The table below gathers 14 films with (11-20) faces and gives their density of states near the Fermi level and work function, all calculated with r2SCAN in VASP 6.6.1.

<table>
<tr><th>crystal</th><th>crystal structure</th><th>film</th><th>DOS within 0.2 eV of the Fermi level (states/eV per atom)</th><th>work function (eV)</th></tr>
<tr><td>Lu(11-20)</td><td>hcp</td><td>5.2 Å</td><td>1.834</td><td>3.042</td></tr>
<tr><td>PtRu(11-20)</td><td>WC type</td><td>6.8 Å</td><td>1.428</td><td>5.018</td></tr>
<tr><td>CuIr(11-20)</td><td>R-3m</td><td>6.7 Å</td><td>1.266</td><td>4.697</td></tr>
<tr><td>RuMo(11-20)</td><td>WC type</td><td>8.2 Å</td><td>0.890</td><td>4.149</td></tr>
<tr><td>LaHg2(11-20)</td><td>P6/mmm</td><td>10.0 Å</td><td>0.882</td><td>3.896</td></tr>
<tr><td>ThPb(11-20)</td><td>R-3m</td><td>8.7 Å</td><td>0.706</td><td>3.165</td></tr>
<tr><td>Ni2BiAs(11-20)</td><td>P-6m2</td><td>5.7 Å</td><td>0.694</td><td>4.559</td></tr>
<tr><td>Ca2N(11-20)</td><td>R-3m</td><td>5.3 Å</td><td>0.575</td><td>2.364</td></tr>
<tr><td>ZrHfN2(11-20)</td><td>P-6m2</td><td>6.3 Å</td><td>0.461</td><td>3.918</td></tr>
<tr><td>In2TeSe(11-20)</td><td>R-3m</td><td>4.2 Å</td><td>0.430</td><td>4.895</td></tr>
<tr><td>Si2GeSnC2(11-20)</td><td>P3m1</td><td>7.0 Å</td><td>0.414</td><td>4.896</td></tr>
<tr><td>YB2(11-20)</td><td>P6/mmm</td><td>11.5 Å</td><td>0.358</td><td>2.945</td></tr>
<tr><td>HfTaC2(11-20)</td><td>R-3m</td><td>9.6 Å</td><td>0.352</td><td>3.620</td></tr>
<tr><td>TaAlSiC(11-20)</td><td>R3m</td><td>9.1 Å</td><td>0.309</td><td>4.098</td></tr>
</table>

The density of states near the Fermi level and the work function show no clear connection in this table.